The minimum optical phonon frequency, shear modulus and formation energy shown below were not measured but calculated, with PET-MAD-S 1.6 in UPET, for 9 crystals that contain zinc.

```
crystal       structure  min. optical phonon at Γ (cm⁻¹)  shear modulus (GPa)  formation energy (eV/atom)
ZnS            wurtzite                             69.1                   33                      −1.022
ScZnAu         P6_3/mmc                             60.7                   36                      −0.678
Lu6ZnInC2        P4/mmm                             62.9                   69                      −0.596
Zn3Be2Te4Se        Imm2                             49.9                   31                      −0.583
Zn3Hg3Te5Se        P3m1                             18.1                   17                      −0.397
ZnHg2Te2Se         Imm2                             19.8                   17                      −0.365
Li3Zn2Bi2          C2/m                             25.9                   13                      −0.334
Zn3Pt3Sn2          Pmm2                             32.9                   26                      −0.297
Zn2Pb2SbAsP2         P1                             53.0                   27                      −0.069
```

Reading down the column, we find that the formation energy is highest for Zn2Pb2SbAsP2, at −0.069 eV/atom, and lowest for ZnS, at −1.022 eV/atom. As a rule of thumb for this table, a higher formation energy mostly comes with a lower shear modulus, even if not every pair of crystals follows it. An exception can be found in Zn2Pb2SbAsP2 and Zn3Hg3Te5Se. With −0.069 eV/atom, Zn2Pb2SbAsP2 has a higher formation energy than Zn3Hg3Te5Se with −0.397 eV/atom, yet its shear modulus (27 GPa) is higher than the shear modulus of Zn3Hg3Te5Se (17 GPa).